**Computed values of elastic constant C33, formation energy and elastic constant C12 for crystals of space group I4/m**

Listed here are 15 crystals of space group I4/m together with their elastic constant C33, formation energy and elastic constant C12, each value having been calculated at the PET-OMat-S level in UPET.

```
crystal     C33 (GPa)  formation energy (eV/atom)  C12 (GPa)
Ba2CuMoSe6       44.8                     -0.8707       37.5
In2Te5           54.7                     -0.2424       -3.9
Y4ScAs5         172.1                     -1.5042       38.8
Cu4Pd           180.5                     -0.0758      113.7
Ni4W            300.5                     -0.1135      156.9
Sc4InN5         331.5                     -1.5030      100.3
Sc4GaN5         341.4                     -1.5497      123.0
YSc4N5          352.9                     -1.8938       89.4
ThAl4C4         360.7                     -0.2393       80.2
Sc4AlN5         364.6                     -1.7548      112.3
Zr5CN4          483.4                     -1.6660      134.8
Zr4HfN5         492.4                     -1.8181      145.2
Nb4C5           554.6                     -0.0504      101.3
Ta4NbC4         585.3                     -0.6710      172.7
Nb5CN4          630.5                     -0.8839      216.5
```

The extremes of the formation energy in this set are Nb4C5, at -0.0504 eV/atom, and YSc4N5, at -1.8938 eV/atom, the former being the highest and the latter the lowest. Within this set, the elastic constant C33 does not follow the formation energy in any recognizable way. With formation energies of -0.8707 eV/atom and -0.8839 eV/atom, Ba2CuMoSe6 and Nb5CN4 are almost alike in this respect, whereas their elastic constants C33, 44.8 GPa and 630.5 GPa, are clearly apart. A mean formation energy of -1.5813 eV/atom is found for the 7 entries that contain nitrogen, against -0.4709 eV/atom for the rest of the table. A steady rise in the formation energy is seen down the group in the series Sc4AlN5 -1.7548 eV/atom, Sc4GaN5 -1.5497 eV/atom, Sc4InN5 -1.5030 eV/atom.